We run PET-OMat-S calculations in UPET on 13 crystals of three elements and collect their longitudinal speed of sound, formation energy, elastic constant C12 and minimum optical phonon frequency in the table below.

```
crystal   structure  longitudinal speed of sound (km/s)  formation energy (eV/atom)  C12 (GPa)  min. optical phonon at Γ (cm⁻¹)
Ti4TaC5        R-3m                               8.455                       -0.85     140.70                              103
HfTi6N7      I4/mmm                               8.388                       -1.77     204.73                               85
RuMoN2        P-3m1                               6.992                        0.04     253.00                             -227
SiSn3C4       P-43m                               6.727                        0.56      95.72                              140
LiCo3C        Pm-3m                               6.641                        0.04      74.58                              128
TiV3Cr8       P-4m2                               6.618                        0.00     145.49                              162
ZnRu3N        Pm-3m                               6.316                        0.12     143.08                               52
Ti2Ni3S2       R-3m                               5.811                       -0.45      86.87                              -77
Co2Ni4Pd       R-3m                               5.611                        0.06     124.65                               61
In6AsN5        P31m                               4.993                        0.06      73.51                               70
TiTaCu       P4/nmm                               4.428                       -0.07     135.75                               94
KVSe2           R3m                               3.804                       -0.87      38.83                              100
Ge2Sn3Pb       P3m1                               3.150                        0.16      25.95                               22
```

Of all these crystals, Ge2Sn3Pb shows the lowest elastic constant C12 at 25.95 GPa, while RuMoN2 reaches 253.00 GPa, the highest elastic constant C12 here. The table shows a clear tendency. Crystals whose longitudinal speed of sound is higher mostly have an elastic constant C12 that is higher too. LiCo3C breaks this: its longitudinal speed of sound is 6.641 km/s against 4.428 km/s for TiTaCu, so it has the higher longitudinal speed of sound, yet its elastic constant C12 of 74.58 GPa is lower than the 135.75 GPa of TiTaCu. When a phonon frequency in the table shows up negative, read it as imaginary. An imaginary frequency means the crystal does not stay stable in this form.